# Computed band gaps across crystals of two elements

Calculations with PBEsol+D3(BJ) in GPAW gave the band gaps shown here. The set covers 8 crystals of two elements. Relaxation of the structures preceded these runs and used rev-vdW-DF2. The mean atomic mass was not computed in these runs. It is set by the composition.

| crystal | structure | mean atomic mass (u) | band gap (eV) |
|---|---|---|---|
| Te2S | Fmm2 | 95.75 | 0.00 |
| SO2 | Aea2 | 21.35 | 2.47 |
| HF | Cmc2_1 | 10.00 | 7.83 |
| CdBr2 | R-3m | 90.74 | 2.58 |
| HCl | Cmc2_1 | 18.23 | 5.63 |
| HBr | Cmc2_1 | 40.46 | 4.47 |
| HI | Cmc2_1 | 63.95 | 3.07 |
| Sb2Se3 | Pnma | 96.09 | 0.76 |

A higher mean atomic mass usually goes with a smaller band gap in this table. HI goes against this. Its mean atomic mass is higher than that of SO2 (63.95 u against 21.35 u). Yet its band gap is larger (3.07 eV against 2.47 eV). Split the table by whether the crystals contain hydrogen. The 4 that do have a mean band gap of 5.25 eV. The others have 1.45 eV. Of all entries, HF shows the largest band gap, 7.83 eV. At the other end is Te2S, with 0.00 eV. Only one element is swapped, moving down its group. The band gap goes down step by step: HF 7.83 eV, HCl 5.63 eV, HBr 4.47 eV, HI 3.07 eV.